### The density, formation energy and mean nearest-neighbour distance of selected crystals that contain nitrogen, as calculated

For 9 crystals that contain nitrogen, we report the density, formation energy and mean nearest-neighbour distance as obtained from calculations with PBE, run in Quantum ESPRESSO 7.5.

| crystal | structure | density (g/cm³) | formation energy (eV/atom) | mean nearest-neighbour distance (Å) |
|---|---|---|---|---|
| YSc6N7 | R-3m | 4.539 | -1.8712 | 2.278 |
| HfWN2 | Imm2 | 14.667 | -0.8034 | 2.213 |
| Ba2Ti2N3F3 | P-4m2 | 5.486 | -2.1839 | 2.205 |
| ZrTaN2 | P-6 | 10.196 | -1.3141 | 2.173 |
| RuMo5N6 | P-3m1 | 9.191 | -0.2385 | 2.163 |
| GaIn5N6 | P3m1 | 6.541 | 0.0300 | 2.127 |
| ZrTa2Nb2WN6 | P-6 | 10.755 | -1.1033 | 2.090 |
| Ge2SnN4 | Imma | 6.664 | 0.2107 | 1.982 |
| CsKBrNO8 | I-4m2 | 2.934 | -0.2523 | 1.775 |

Among the crystals listed, the largest mean nearest-neighbour distance belongs to YSc6N7 (2.278 Å) and the smallest mean nearest-neighbour distance to CsKBrNO8 (1.775 Å). A larger mean nearest-neighbour distance mostly goes together with a lower formation energy in this set, with some exceptions. Set against ZrTaN2, HfWN2 breaks the pattern: with 2.213 Å its mean nearest-neighbour distance is larger than the 2.173 Å of ZrTaN2, but with -0.8034 eV/atom its formation energy is higher than the -1.3141 eV/atom of ZrTaN2. Another case of this kind involves RuMo5N6 and ZrTa2Nb2WN6. With 2.163 Å, the mean nearest-neighbour distance of RuMo5N6 is larger than the 2.090 Å found for ZrTa2Nb2WN6, and yet the formation energy of RuMo5N6 (-0.2385 eV/atom) is higher than that of ZrTa2Nb2WN6 (-1.1033 eV/atom).